Calculations with PBEsol in VASP 6.6.1 were carried out for 12 films with (001) faces, and the resulting minimum direct gap, electron affinity and ionisation energy are tabulated below.

<table>
<tr><th>crystal</th><th>crystal structure</th><th>film</th><th>minimum direct gap (eV)</th><th>electron affinity (eV)</th><th>ionisation energy (eV)</th></tr>
<tr><td>KSbF6(001)</td><td>Fm-3m</td><td>4.5 Å</td><td>5.46</td><td>3.92</td><td>9.373</td></tr>
<tr><td>SiGe2F(001)</td><td>–</td><td>10 Å, H-capped, F at the surface</td><td>0.58</td><td>6.38</td><td>6.960</td></tr>
<tr><td>SiO2(001)</td><td>rutile</td><td>6.7 Å</td><td>2.38</td><td>4.48</td><td>6.836</td></tr>
<tr><td>TaInO4(001)</td><td>P2/c</td><td>7.8 Å</td><td>2.58</td><td>4.04</td><td>6.618</td></tr>
<tr><td>KF(001)</td><td>rock salt</td><td>5.3 Å</td><td>5.21</td><td>0.79</td><td>5.993</td></tr>
<tr><td>Zr5Si5S4O16(001)</td><td>–</td><td>13 Å, S at the surface</td><td>1.69</td><td>4.61</td><td>5.945</td></tr>
<tr><td>KI(001)</td><td>rock salt</td><td>14.0 Å</td><td>3.96</td><td>1.77</td><td>5.730</td></tr>
<tr><td>Rb2KF3(001)</td><td>–</td><td>8 Å, Rb at the surface</td><td>4.96</td><td>0.68</td><td>5.533</td></tr>
<tr><td>ZrO2(001)</td><td>rutile</td><td>8.1 Å</td><td>3.05</td><td>2.17</td><td>5.185</td></tr>
<tr><td>Si(001)</td><td>diamond</td><td>10.9 Å, H-capped</td><td>1.08</td><td>3.91</td><td>4.988</td></tr>
<tr><td>NaSbO2(001)</td><td>C2/c</td><td>8.7 Å</td><td>1.90</td><td>2.92</td><td>4.653</td></tr>
<tr><td>Y2O3(001)</td><td>P-42_1c</td><td>5.9 Å</td><td>2.64</td><td>1.63</td><td>4.123</td></tr>
</table>

Crystals with a larger electron affinity tend to have a smaller minimum direct gap. An exception is KSbF6(001): its electron affinity is larger than that of Y2O3(001) (3.92 eV against 1.63 eV), yet its minimum direct gap is larger (5.46 eV against 2.64 eV).